### Sheets that contain sulfur: ionisation energy and electron affinity

This table gathers calculated ionisation energy and electron affinity for 17 sheets that contain sulfur. The calculations were done in Quantum ESPRESSO with LDA. The crystal structures had been relaxed with PBE+D3(BJ) before these calculations.

| crystal | form | ionisation energy (eV) | electron affinity (eV) |
|---|---|---|---|
| MgAl2S4 | single layer | 5.5 | 3.6 |
| PdPtS4 | 2 layers | 5.6 | 5.5 |
| HfS2 | 3 layers | 6.5 | 5.5 |
| In4Te2SeS | single layer | 5.9 | 4.6 |
| WS2 | 4 layers | 5.3 | 4.4 |
| TiS3 | 2 layers | 5.6 | 5.4 |
| WSeS | 2 layers | 4.7 | 3.7 |
| SnSeS | 3 layers | 6.2 | 5.6 |
| InS | turned 180°, S over a hollow | 6.3 | 5.1 |
| ZrSnS4 | single layer | 6.7 | 6.6 |
| MoSeS | 2 layers | 4.8 | 4.0 |
| Mo2SeS3 | 2 layers | 5.9 | 4.7 |
| Sb2S2O | 2 layers | 4.7 | 4.6 |
| ZnPS3 | 3 layers | 6.2 | 4.3 |
| WMoS4 | 4 layers | 5.4 | 4.5 |
| HfPtS4 | 3 layers | 6.2 | 5.5 |
| MoS2 | 3 layers | 5.5 | 4.6 |

As a rule of thumb for this table, the ionisation energy is higher in crystals whose electron affinity is larger. Sb2S2O and MgAl2S4 go against this. Although Sb2S2O has the larger electron affinity of the two, 4.6 eV against 3.6 eV, its ionisation energy is lower, 4.7 eV against 5.5 eV. Likewise, PdPtS4 has a larger electron affinity than ZnPS3 (5.5 eV and 4.3 eV, respectively), while its ionisation energy is lower (5.6 eV against 6.2 eV). Averaged over the 3 crystals that contain tungsten, the ionisation energy is 5.1 eV. For the rest it is 5.8 eV.